**Films that contain nitrogen: calculated ionisation energy, minimum direct gap and electron affinity**

For 11 films that contain nitrogen, the ionisation energy, minimum direct gap and electron affinity given below were obtained from RPBE calculations performed in VASP. The crystal structures had been relaxed beforehand with PBEsol.

| crystal | crystal structure | film | ionisation energy (eV) | minimum direct gap (eV) | electron affinity (eV) |
|---|---|---|---|---|---|
| Lu3InN4(010) | C2/m | 8.3 Å | 3.3 | 0.424 | 2.886 |
| ScAlN2(10-10) | R-3m | 5.3 Å | 4.3 | 0.557 | 3.855 |
| AlIn2P2N(11-20) | P3m1 | 5.8 Å | 5.0 | 0.777 | 4.283 |
| Sc3In2N5(010) | Immm | 9.1 Å | 3.8 | 1.027 | 2.822 |
| InN(11-20) | wurtzite | 3.5 Å | 5.3 | 1.299 | 4.157 |
| Ta3N5(010) | Cmcm | 10.2 Å | 6.0 | 1.351 | 4.629 |
| Si3N4(0001) | P6_3/m | 7.3 Å | 5.7 | 1.926 | 3.742 |
| ScAlGaN3(010) | Imm2 | 4.3 Å | 4.2 | 2.015 | 2.256 |
| Ge2N2O(110) | Cmc2_1 | 19.7 Å | 6.5 | 2.252 | 4.311 |
| AlN(10-10) | wurtzite | 16.2 Å | 5.5 | 2.885 | 2.743 |
| BN(110) | zinc blende | 5.1 Å | 6.3 | 3.364 | 3.747 |

Crystals with a larger minimum direct gap tend to have a higher ionisation energy. ScAlGaN3(010) and InN(11-20) depart from this tendency. ScAlGaN3(010) has the larger minimum direct gap (2.015 eV against 1.299 eV), yet its ionisation energy (4.2 eV) is lower than that of InN(11-20) (5.3 eV). BN(110) has the largest minimum direct gap in the table (3.364 eV), and Lu3InN4(010) the smallest minimum direct gap (0.424 eV).